# Crystals that contain tellurium and their calculated volume per atom and Fermi velocity

The table below lists the volume per atom and Fermi velocity of 6 crystals that contain tellurium, as calculated with HISS in the unnamed plane-wave code. The column of mean atomic masses is derived from the formulas and not from the calculations.

| crystal | structure | mean atomic mass (u) | volume per atom (Å³) | mean Fermi velocity (×10⁵ m/s) |
|---|---|---|---|---|
| TiTe | WC type | 88 | 20.442 | 2.8 |
| NiTeSe | P3m1 | 88 | 20.491 | 6.2 |
| PdTeSe | P3m1 | 104 | 21.947 | 6.4 |
| YTe | WC type | 108 | 29.319 | 3.3 |
| NbTe | NiAs type | 110 | 20.926 | 5.5 |
| LuTe | WC type | 151 | 27.771 | 4.6 |

- A larger volume per atom is generally accompanied by a higher mean atomic mass in this table.
- The tendency does not hold in every case. Compare PdTeSe and NbTe: the former has the larger volume per atom (21.947 Å³ against 20.926 Å³), but its mean atomic mass is lower (104 u against 110 u).
- The largest volume per atom in the table belongs to YTe (29.319 Å³), the smallest to TiTe (20.442 Å³).